### Table of minimum direct gap and effective hole mass for crystals of three elements

For 17 crystals of three elements I computed the minimum direct gap and effective hole mass with PBE+D3. The calculations were carried out in VASP, and the table summarizes the results. For the geometries, I used structures relaxed beforehand with a different method, PBE+D3(BJ). The mean atomic mass is given for reference and comes from the chemical formula, not from any calculation.

| crystal | structure | minimum direct gap (eV) | hole mass (mₑ) | mean atomic mass (u) |
|---|---|---|---|---|
| GaIn3Se4 | P3m1 | 0.350 | 0.126 | 91.26 |
| In6Se5S | Cm | 0.377 | 0.127 | 92.99 |
| In3Se2S | Cm | 0.468 | 0.155 | 89.08 |
| Ga6Se5S | Cm | 0.867 | 0.234 | 70.44 |
| Sb4Te3S3 | Cm | 0.571 | 0.253 | 96.60 |
| GaInS2 | P6_3mc | 0.997 | 0.309 | 62.17 |
| Ga4SeS3 | P3m1 | 1.327 | 0.346 | 56.76 |
| GaInS2 | P-6m2 | 1.040 | 0.352 | 62.17 |
| CdPbTe2 | R3m | 0.879 | 0.390 | 143.70 |
| Al2SeS | P6_3mc | 2.348 | 0.507 | 41.25 |
| CaMg2I6 | C2/m | 3.462 | 0.639 | 94.45 |
| SnSeS | P3m1 | 1.245 | 0.683 | 76.58 |
| InSb3S6 | R3m | 0.431 | 0.733 | 67.25 |
| SrIF | P4/nmm | 4.377 | 0.874 | 77.84 |
| MgSbSe3 | R-3 | 1.078 | 0.905 | 76.60 |
| MgZnBr4 | P2/m | 3.402 | 1.138 | 68.22 |
| MgCdCl4 | C2/m | 4.105 | 1.481 | 46.42 |

The calculated minimum direct gap is smallest for GaIn3Se4, with 0.350 eV, and largest for SrIF, with 4.377 eV. Crystals with a larger effective hole mass tend to have a larger minimum direct gap as well, although the trend is not strict. An exception is InSb3S6: its effective hole mass of 0.733 mₑ is larger than that of Ga4SeS3 (0.346 mₑ), but its minimum direct gap is smaller, 0.431 eV compared with 1.327 eV.